For 13 crystals of space group Fm-3m, minimum optical phonon frequency and mean nearest-neighbour distance were calculated with PBEsol using the unnamed code and are tabulated below. The mean atomic mass column comes from the formula alone.

```
crystal    mean atomic mass (u)  min. optical phonon at Γ (cm⁻¹)  mean nearest-neighbour distance (Å)
YNbCd2O6                     50                             -313                                2.169
SrCaSn2O6                    46                             -220                                2.187
SrCaHf2O6                    58                             -212                                2.214
Sr2ScNbO6                    41                             -158                                2.156
TiSnPb2O6                    68                             -139                                2.134
SrMnF6                       32                              -27                                1.878
CaTiF6                       25                               21                                1.916
CaHfF6                       42                               30                                2.031
CaZrF6                       31                               30                                2.039
Ba2RuSnO6                    59                               52                                2.179
Sr2HfSiO6                    48                               69                                2.015
Ba2ZrTaO6                    64                              105                                2.206
Ti3Sn                        66                              159                                2.822
```

Where the mean atomic mass is higher, the mean nearest-neighbour distance is mostly larger as well. The trend does not hold for TiSnPb2O6 and SrCaSn2O6. TiSnPb2O6 has the higher mean atomic mass, 68 u against 46 u, but its mean nearest-neighbour distance is smaller, 2.134 Å against 2.187 Å. Sr2HfSiO6 and Sr2ScNbO6 also depart from the tendency: the mean atomic mass of Sr2HfSiO6 is higher (48 u against 41 u), but its mean nearest-neighbour distance is smaller (2.015 Å against 2.156 Å). The mean nearest-neighbour distance ranges from 1.878 Å for SrMnF6 to 2.822 Å for Ti3Sn. With only one element changing down its group, the mean nearest-neighbour distance goes up and down: CaTiF6 1.916 Å, CaZrF6 2.039 Å, CaHfF6 2.031 Å.

A negative phonon frequency in the table marks an imaginary mode, which means that the structure is not stable as given.